In a series of VASP 6.6.1 calculations with PBEsol, the maximum shift of a host atom and outward shift of the neighbours were determined for 8 germanium vacancies, and the table summarizes the outcome.

```
crystal       crystal structure                                                                  defect  max. shift of a host atom (Å)  mean outward shift of neighbours (Å)
Si2GeC                     P3m1                              Ge vacancy (site 1 of 2), cell of 31 atoms                            0.6                                -0.492
Si2Ge3SnN8                   C2                              Ge vacancy (site 1 of 2), cell of 27 atoms                            0.5                                 0.125
MgGeO3                      R-3                                            Ge vacancy, cell of 39 atoms                            0.3                                 0.234
Ba2SrCdSiGe4                 Cm                    Ge vacancy (next to 1 Cd and 2 Ge), cell of 26 atoms                            0.2                                -0.027
SiGeO4                     Cmmm     Ge vacancy, +2% biaxial strain in the (001) plane, cell of 23 atoms                            0.1                                 0.085
GeTe                        R3m  Ge vacancy, −1.5% biaxial strain in the (0001) plane, cell of 31 atoms                            0.1                                -0.011
GeO2                   P4_2/mnm     Ge vacancy, −2% biaxial strain in the (001) plane, cell of 23 atoms                            0.1                                 0.061
Si3Ge3N8                   R-3m                              Ge vacancy (6-fold site), cell of 27 atoms                            0.1                                 0.066
```

Comparing the maximum shift of a host atom with the outward shift of the neighbours, we find no consistent pattern in these data.